Table of volume per atom and maximum atomic spin moment: crystals that contain silver

The following 7 crystals that contain silver were calculated with PBE in the unnamed plane-wave code, and the table reports their volume per atom and maximum atomic spin moment. Of the quantities listed, the mean atomic mass is the one determined by the formula and not by the calculations.

<table>
<tr><th>crystal</th><th>volume per atom (Å³)</th><th>max. spin moment of an atom (μB)</th><th>mean atomic mass (u)</th></tr>
<tr><td>GdAgHgPt (F-43m)</td><td>21.2</td><td>6.96</td><td>165.20</td></tr>
<tr><td>CrAgS2 (R3m)</td><td>18.5</td><td>2.67</td><td>56.00</td></tr>
<tr><td>ErAgSO (I-4m2)</td><td>18.0</td><td>2.77</td><td>80.80</td></tr>
<tr><td>Co3Ag3Sn2 (R-3m)</td><td>16.1</td><td>1.67</td><td>92.23</td></tr>
<tr><td>Co2Ag3 (R-3m)</td><td>15.2</td><td>1.83</td><td>88.30</td></tr>
<tr><td>Co5Ag2 (R-3m)</td><td>13.0</td><td>1.80</td><td>72.92</td></tr>
<tr><td>Co10Ag3Pd (Pm)</td><td>12.8</td><td>1.81</td><td>72.81</td></tr>
</table>

Of all entries, GdAgHgPt shows the largest volume per atom (21.2 Å³). At the other end stands Co10Ag3Pd, with 12.8 Å³. The volumes per atom and maximum atomic spin moments broadly follow each other: where the volume per atom is larger, the maximum atomic spin moment is mostly larger too. One departure concerns Co3Ag3Sn2 and Co10Ag3Pd. The volume per atom is 16.1 Å³ for Co3Ag3Sn2 and 12.8 Å³ for Co10Ag3Pd, while the maximum atomic spin moment is 1.67 μB and 1.81 μB respectively, so the maximum atomic spin moment of Co3Ag3Sn2 is smaller despite the larger volume per atom. A mean volume per atom of 14.3 Å³ is found for the 4 crystals that contain cobalt, against 19.2 Å³ for all other entries.